The table covers 9 crystals of 5 elements. Each row gives the mean nearest-neighbour distance, density and band gap as calculated with PBEsol in Quantum ESPRESSO. Keep in mind that PBEsol usually gives band gaps smaller than the measured values. Keep in mind that these calculations say nothing about whether each crystal can be made. Some of them exist only on paper.

<table>
<tr><th>crystal</th><th>mean nearest-neighbour distance (Å)</th><th>density (g/cm³)</th><th>band gap (eV)</th></tr>
<tr><td>ZrTi2TaSi6Ge2 (C2)</td><td>2.57</td><td>6.33</td><td>0.000</td></tr>
<tr><td>TiZnCdSnO6 (R3)</td><td>1.98</td><td>6.32</td><td>2.345</td></tr>
<tr><td>In8SbAs4PN2 (P1)</td><td>2.40</td><td>5.86</td><td>0.000</td></tr>
<tr><td>Rb2Ti2Cu2P3N (Fmm2)</td><td>2.33</td><td>3.75</td><td>0.520</td></tr>
<tr><td>CsRbNaScF6 (P4_2/mmc)</td><td>2.26</td><td>4.05</td><td>7.101</td></tr>
<tr><td>Ti2Al2NiCu2Pt (P-4m2)</td><td>2.57</td><td>8.21</td><td>0.000</td></tr>
<tr><td>Ti2NbVPdSi3 (Pmmm)</td><td>2.57</td><td>6.33</td><td>0.000</td></tr>
<tr><td>Li4Hf2SiGeO10 (P-4m2)</td><td>1.83</td><td>5.43</td><td>4.751</td></tr>
<tr><td>BaSrZrRuO6 (Pmmm)</td><td>2.16</td><td>6.44</td><td>0.000</td></tr>
</table>

There is a tendency for the density to be lower where the band gap is larger. An exception to this is Li4Hf2SiGeO10 compared with Rb2Ti2Cu2P3N. Its band gap is larger (4.751 eV against 0.520 eV), and still its density (5.43 g/cm³) is higher than that of Rb2Ti2Cu2P3N (3.75 g/cm³).